**A survey of density of states near the Fermi level and maximum atomic spin moment in point defects in crystals that contain titanium**

Listed below are 8 point defects in crystals that contain titanium together with their density of states near the Fermi level and maximum atomic spin moment, as calculated with r2SCAN in VASP. All structures were first relaxed with PBEsol and then used as they were.

```
crystal     crystal structure                                              defect  DOS within 0.4 eV of the Fermi level (states/eV per atom)  max. spin moment of an atom (μB)
TiTa2NbCo8               P3m1                                            12.5% Al                                                      1.138                               1.5
TiAu2                  I4/mmm                          Nb-doped, cell of 27 atoms                                                      0.491                               0.5
TiCo2Sn               Heusler                                              25% Ni                                                      0.404                               1.3
Ti2CrN3                 P-3m1                          Nb-doped, cell of 24 atoms                                                      0.384                               2.5
TiVO4                 P-42_1m  O vacancy (next to 2 Ti and 1 V), cell of 23 atoms                                                      0.280                               1.5
SrTiCuH6                F-43m                 Ti-on-Sr antisite, cell of 36 atoms                                                      0.187                               1.9
Sr2TiReO6               Fm-3m                          La-doped, cell of 40 atoms                                                      0.162                               2.1
Hf3TiC4                  Cmmm                          Mn-doped, cell of 32 atoms                                                      0.129                               2.9
```

- The density of states near the Fermi level and the maximum atomic spin moment broadly run against each other: where the density of states near the Fermi level is higher, the maximum atomic spin moment is usually smaller.
- A counterexample is provided by Nb-doped Ti2CrN3 and the Ti-on-Sr antisite in SrTiCuH6. With a density of states near the Fermi level of 0.384 states/eV per atom, Nb-doped Ti2CrN3 lies above the Ti-on-Sr antisite in SrTiCuH6 at 0.187 states/eV per atom, but its maximum atomic spin moment, at 2.5 μB, is larger than the 1.9 μB found for the Ti-on-Sr antisite in SrTiCuH6.
- The density of states near the Fermi level is highest for TiTa2NbCo8 with 12.5% Al (1.138 states/eV per atom) and lowest for Mn-doped Hf3TiC4 (0.129 states/eV per atom).